Indium vacancies: calculated maximum gap near the Fermi level and maximum shift of a host atom

I calculated the maximum gap near the Fermi level and maximum shift of a host atom of 8 indium vacancies with PBEsol in the unnamed code and list the results in the table below.

```
crystal     crystal structure                                                                 defect  max. gap near the Fermi level (eV)  max. shift of a host atom (Å)
GaInTe2                     –                                    In vacancy, sheet, cell of 35 atoms                                0.34                            0.5
ScInCu2O4               P-3m1   In vacancy, −1% biaxial strain in the (0001) plane, cell of 31 atoms                                1.56                            0.3
In2CuAgS4               P-4m2                                           In vacancy, cell of 31 atoms                                0.23                            0.3
AlInCu2O4                C2/m  In vacancy, −0.5% biaxial strain in the (001) plane, cell of 31 atoms                                1.31                            0.2
In5AgSe4S4              P-42m                             In vacancy (next to 4 S), cell of 27 atoms                                0.69                            0.1
GaInCu2O4                C2/m                                           In vacancy, cell of 31 atoms                                0.88                            0.2
ScInN2                   P3m1   In vacancy, −2% biaxial strain in the (0001) plane, cell of 35 atoms                                1.07                            0.2
InTe                        –                                    In vacancy, sheet, cell of 35 atoms                                0.92                            1.3
```

The maximum shift of a host atom ranges from 0.1 Å for the In vacancy in In5AgSe4S4 to 1.3 Å for the In vacancy in InTe. No consistent trend links the maximum gap near the Fermi level to the maximum shift of a host atom among these crystals.